**Table of elastic constant C12 and Poisson's ratio for crystals of space group I-42m that contain sulfur**

The following table gives calculated values of elastic constant C12 and Poisson's ratio for 14 crystals of space group I-42m that contain sulfur. All calculations used PBEsol and were run in VASP.

| crystal | C12 (GPa) | Poisson's ratio |
|---|---|---|
| BeAg2GeS4 | 62.0 | 0.3395 |
| Sc2CuAgS4 | 77.2 | 0.4352 |
| GaCd2AgS4 | 59.4 | 0.3667 |
| SrLi2GeS4 | 29.9 | 0.2671 |
| BeAg2PbS4 | 55.5 | 0.3800 |
| GaInCu2S4 | 71.9 | 0.3312 |
| GaCu2BS4 | 86.0 | 0.3073 |
| GaAgHg2S4 | 59.0 | 0.3721 |
| AlGaAg2S4 | 64.9 | 0.3643 |
| RbAg2PS4 | 58.2 | 0.3594 |
| BeAg2SnS4 | 60.6 | 0.3563 |
| Zn2AlCuS4 | 68.8 | 0.3166 |
| Be2InCuS4 | 64.6 | 0.2974 |
| InCd2CuS4 | 59.5 | 0.3578 |

Reading down the elastic constant C12 column, the highest value is that of GaCu2BS4, 86.0 GPa, and the lowest value is that of SrLi2GeS4, 29.9 GPa. No clear trend connects the Poisson's ratio with the elastic constant C12 for these crystals.